We report the band gaps of 6 crystals that contain aluminium, calculated at the PBE0 level with Quantum ESPRESSO. Geometry relaxation had been carried out with PBE before these calculations. Unlike the other columns, the mean atomic mass comes from the formula alone.

```
crystal         band gap (eV)  mean atomic mass (u)
Al3BN4 (P-43m)          5.314                    18
Al2PN (P3m1)            0.888                    25
Al3BP4 (P-43m)          2.479                    27
LaYAl2O6 (R32)          6.974                    38
LaAlO3 (R-3c)           6.236                    43
Y3AlN4 (P-43m)          2.420                    44
```

No clear relation between band gap and mean atomic mass is apparent in this table. Crystals that contain nitrogen (3 in total) have a mean band gap of 2.874 eV, against 5.230 eV for the others. With 6.974 eV, the band gap of LaYAl2O6 is the largest in the set. At the other end, Al2PN has 0.888 eV.